For 8 films with (100) faces, the mean nearest-neighbour distance and net spin moment per atom were obtained from PBE calculations carried out in Quantum ESPRESSO, and the results are compiled below.

| crystal | crystal structure | film | mean nearest-neighbour distance (Å) | net moment per atom (μB) |
|---|---|---|---|---|
| NiPd(100) | C2/m | 8.7 Å | 2.5353 | 0.566 |
| CoNi3PtRu(100) | – | 13 Å, Ru at the surface | 2.5132 | 0.862 |
| AlCoNi3Pt(100) | – | 13 Å, Al at the surface | 2.5003 | 0.581 |
| Fe2CoNi(100) | I-4m2 | 7.0 Å | 2.4434 | 2.015 |
| Fe5Ni(100) | Cmmm | 4.0 Å | 2.4030 | 2.452 |
| MnCdS2(100) | Pmn2_1 | 6.1 Å | 2.3972 | 1.250 |
| VWO4(100) | Cmmm | 10.0 Å | 1.9037 | 0.276 |
| VO2(100) | P4_2/mnm | 6.9 Å | 1.8394 | 0.333 |

The upper end of the mean nearest-neighbour distance range is occupied by NiPd(100) (2.5353 Å) and the lower end by VO2(100) (1.8394 Å). A clear connection between net spin moment per atom and mean nearest-neighbour distance cannot be established from these data.